We start with 7 films with (010) faces. Their work function and density of states near the Fermi level were calculated with PBEsol in VASP, and the table shows the results. Keep in mind that a different method, PBE, was used to relax the crystal structures before these calculations were done.

```
crystal        crystal structure    film  work function (eV)  DOS within 0.2 eV of the Fermi level (states/eV per atom)
CoNiSiGe(010)             Pmc2_1  17.8 Å               4.381                                                      0.378
CuSe2(010)                  Pnnm  18.7 Å               5.123                                                      0.523
ZrTiSi4(010)              P2_1/m   5.4 Å               4.367                                                      0.532
TaNbAsP(010)                Imm2   8.5 Å               4.680                                                      0.739
CoPdAs(010)                 Pnma   5.5 Å               4.739                                                      0.777
CoWP(010)                   Pnma   5.6 Å               4.953                                                      0.938
WMo(010)                    Cmmm   4.5 Å               4.555                                                      1.007
```

Of all the crystals in the table, CuSe2(010) has the largest work function, at 5.123 eV, and ZrTiSi4(010) the smallest work function, at 4.367 eV. The work function and the density of states near the Fermi level seem to vary independently in this set of crystals, with no clear pattern linking them.